Below are the lattice parameter b and lattice parameter c of 8 crystals of space group P2/m that contain silicon, all calculated in VASP 6.6.1 at the LDA level.

```
crystal,b (Å),c (Å)
ZrSi3O8,2.8004,8.8097
HfSi3O8,2.7972,8.7502
NbW2MoSi8,3.2001,8.5073
Si3GeO8,2.7294,8.4675
CoPdRu2Si8,3.8055,7.0208
CoPtRu2Si8,3.8134,6.9867
CoNiRu2Si8,3.7827,6.9125
Si3Ge,3.8632,6.6825
```

The lattice parameter b ranges from 2.7294 Å for Si3GeO8 to 3.8632 Å for Si3Ge. Crystals with a larger lattice parameter b mostly have a smaller lattice parameter c. Compare ZrSi3O8 and Si3GeO8: the lattice parameter b is 2.8004 Å against 2.7294 Å, so larger for ZrSi3O8, but the lattice parameter c of ZrSi3O8, 8.8097 Å, is larger than the 8.4675 Å of Si3GeO8.

Calculations of this kind leave open whether all these crystals can be made. Some are known only on paper.